Calculated outward shift of the neighbours and gap between filled and empty levels for a set of point defects in crystals that contain tellurium

For 17 point defects in crystals that contain tellurium, the outward shift of the neighbours and gap between filled and empty levels listed in the table are results of calculations carried out with VASP at the r2SCAN+rVV10 level.

```json
[
  {"crystal": "WMo3Te6Se2", "crystal structure": "Pm", "defect": "Te-on-Se antisite (next to 1 Mo and 2 W), cell of 24 atoms", "mean outward shift of neighbours (Å)": 0.05, "gap between filled and empty levels (eV)": 0.86},
  {"crystal": "MoTeSe", "crystal structure": "Cm", "defect": "Te vacancy (site 4 of 4), cell of 23 atoms", "mean outward shift of neighbours (Å)": -0.07, "gap between filled and empty levels (eV)": 0.08},
  {"crystal": "ZrPtTeS3", "crystal structure": "P3m1", "defect": "Zr vacancy, cell of 23 atoms", "mean outward shift of neighbours (Å)": 0.08, "gap between filled and empty levels (eV)": 0.00},
  {"crystal": "WTe2", "crystal structure": "P6_3/mmc", "defect": "W vacancy, cell of 23 atoms", "mean outward shift of neighbours (Å)": -0.04, "gap between filled and empty levels (eV)": 0.00},
  {"crystal": "W4TeSe7", "crystal structure": "P3m1", "defect": "W vacancy (site 1 of 4), cell of 35 atoms", "mean outward shift of neighbours (Å)": -0.04, "gap between filled and empty levels (eV)": 0.00},
  {"crystal": "SnSb2Te4", "crystal structure": "R-3m", "defect": "Te-on-Sn antisite, cell of 28 atoms", "mean outward shift of neighbours (Å)": 0.06, "gap between filled and empty levels (eV)": 0.00},
  {"crystal": "WMoTeSe3", "crystal structure": "P3m1", "defect": "W-on-Te antisite, cell of 24 atoms", "mean outward shift of neighbours (Å)": -0.20, "gap between filled and empty levels (eV)": 0.00},
  {"crystal": "W2TeSe3", "crystal structure": "P3m1", "defect": "Se vacancy (site 3 of 6), cell of 35 atoms", "mean outward shift of neighbours (Å)": -0.07, "gap between filled and empty levels (eV)": 0.17},
  {"crystal": "ScGe2SbTe5", "crystal structure": "P3m1", "defect": "Sb vacancy, cell of 35 atoms", "mean outward shift of neighbours (Å)": -0.07, "gap between filled and empty levels (eV)": 0.00},
  {"crystal": "MoTe2", "crystal structure": "P6_3/mmc", "defect": "Te vacancy, cell of 23 atoms", "mean outward shift of neighbours (Å)": -0.08, "gap between filled and empty levels (eV)": 0.19},
  {"crystal": "WTeS", "crystal structure": "P-6m2", "defect": "W vacancy (next to 6 Te), cell of 35 atoms", "mean outward shift of neighbours (Å)": -0.09, "gap between filled and empty levels (eV)": 0.00},
  {"crystal": "GeBiSbTe4", "crystal structure": "R3m", "defect": "Bi vacancy, cell of 27 atoms", "mean outward shift of neighbours (Å)": -0.01, "gap between filled and empty levels (eV)": 0.00},
  {"crystal": "GeSb2Te4", "crystal structure": "R3m", "defect": "Sb vacancy (site 1 of 2), cell of 27 atoms", "mean outward shift of neighbours (Å)": -0.05, "gap between filled and empty levels (eV)": 0.00},
  {"crystal": "W2Te2SeS", "crystal structure": "P3m1", "defect": "W vacancy (next to 3 S and 3 Te), cell of 23 atoms", "mean outward shift of neighbours (Å)": 0.00, "gap between filled and empty levels (eV)": 0.00},
  {"crystal": "W3MoTe4Se4", "crystal structure": "Pm", "defect": "Mo-on-W antisite (next to 2 Se, 4 Te and 2 W), cell of 24 atoms", "mean outward shift of neighbours (Å)": 0.00, "gap between filled and empty levels (eV)": 0.00},
  {"crystal": "Mo2TeSe3", "crystal structure": "P3m1", "defect": "Se vacancy (site 1 of 3), cell of 23 atoms", "mean outward shift of neighbours (Å)": -0.03, "gap between filled and empty levels (eV)": 0.10},
  {"crystal": "GeBi2Te4", "crystal structure": "R3m", "defect": "Te vacancy (next to 3 Bi and 3 Ge), cell of 27 atoms", "mean outward shift of neighbours (Å)": -0.09, "gap between filled and empty levels (eV)": 0.27}
]
```

The W-on-Te antisite in WMoTeSe3 has the smallest outward shift of the neighbours in the table, -0.20 Å, whereas that of the Zr vacancy in ZrPtTeS3, 0.08 Å, is the largest. Across the table, the gap between filled and empty levels and the outward shift of the neighbours appear largely unrelated.